## Table of band gaps, crystals that contain germanium

This table holds calculated band gaps for 10 crystals that contain germanium. The calculations used PBEsol+D3(BJ) as implemented in GPAW 26.7.0. The structures used here were first relaxed with PBE. The column of mean atomic mass comes from the chemical formula alone. The results do not establish that every crystal can be made. Some of them exist only on paper.

| crystal | mean atomic mass (u) | band gap (eV) |
|---|---|---|
| HgGeAsN (P3m1) | 90.54 | 0.0 |
| ZnGeAs2 (I-42d) | 71.96 | 0.0 |
| GeSe4C (Cc) | 66.75 | 1.1 |
| Ge3Sn3N8 (R3) | 49.01 | 0.4 |
| CaAl2Ge2 (P-3m1) | 47.86 | 0.0 |
| Si5Ge3SnC3 (P3m1) | 42.75 | 0.0 |
| Ge3N4 (I-43d) | 39.13 | 1.6 |
| Si2GeN4 (P2_1/m) | 26.40 | 3.5 |
| Mg2SiGeO6 (Cm) | 24.53 | 3.1 |
| SiGeC4N8 (P-43m) | 18.63 | 4.4 |

The 4 crystals that contain silicon have a mean band gap of 2.8 eV, the others one of 0.5 eV. A larger band gap mostly goes with a lower mean atomic mass in this table. One case against the trend: for GeSe4C the band gap is 1.1 eV and the mean atomic mass is 66.75 u, for Si5Ge3SnC3 the band gap is 0.0 eV and the mean atomic mass is 42.75 u. The larger band gap here comes with the higher mean atomic mass.